# Table of maximum shift of a host atom, outward shift of the neighbours and defect formation energy for germanium vacancies

In this round I calculated maximum shift of a host atom, outward shift of the neighbours and defect formation energy for 12 germanium vacancies using VASP with PBEsol, and I list the values here.

```
crystal,crystal structure,defect,max. shift of a host atom (Å),mean outward shift of neighbours (Å),defect formation energy (eV)
Si5Ge2,R3m,"Ge vacancy (site 4 of 4), cell of 41 atoms",0.690,-0.394,3.19
GeO2,P4_12_12,"Ge vacancy, cell of 23 atoms",0.727,-0.394,11.43
Si3Ge2,R-3m,"Ge vacancy (site 2 of 2), cell of 29 atoms",0.691,-0.390,3.00
Si3Ge4Sn3,R3m,"Ge vacancy (next to 3 Ge and 1 Sn), cell of 29 atoms",0.770,-0.349,2.29
SiGe3,P3m1,"Ge vacancy (site 5 of 6), cell of 31 atoms",0.368,-0.338,2.13
TiNiGe,Pnma,"Ge vacancy, cell of 23 atoms",0.197,-0.126,3.62
SiGeO4,Cmmm,"Ge vacancy, −2.25% biaxial strain in the (001) plane, cell of 23 atoms",0.120,0.053,11.02
ZrHfGe2O8,I-4m2,"Ge vacancy (site 2 of 2), cell of 35 atoms",0.122,0.060,11.58
Si3Ge3N8,P3,"Ge vacancy (site 1 of 2), cell of 27 atoms",0.276,0.075,9.55
Si2GeN4,Imma,"Ge vacancy, cell of 27 atoms",0.095,0.087,7.10
SiGe3O8,C2/m,"Ge vacancy (site 2 of 2), cell of 35 atoms",0.152,0.095,11.38
GeSnO4,Cmmm,"Ge vacancy, cell of 23 atoms",0.244,0.143,11.65
```

On the whole, a smaller outward shift of the neighbours is mostly found in the crystals whose maximum shift of a host atom is larger. The trend fails for the Ge vacancy in GeSnO4 and the Ge vacancy in SiGeO4. The Ge vacancy in GeSnO4 leads in maximum shift of a host atom, 0.244 Å to 0.120 Å, and yet its outward shift of the neighbours of 0.143 Å is larger than the 0.053 Å of the Ge vacancy in SiGeO4.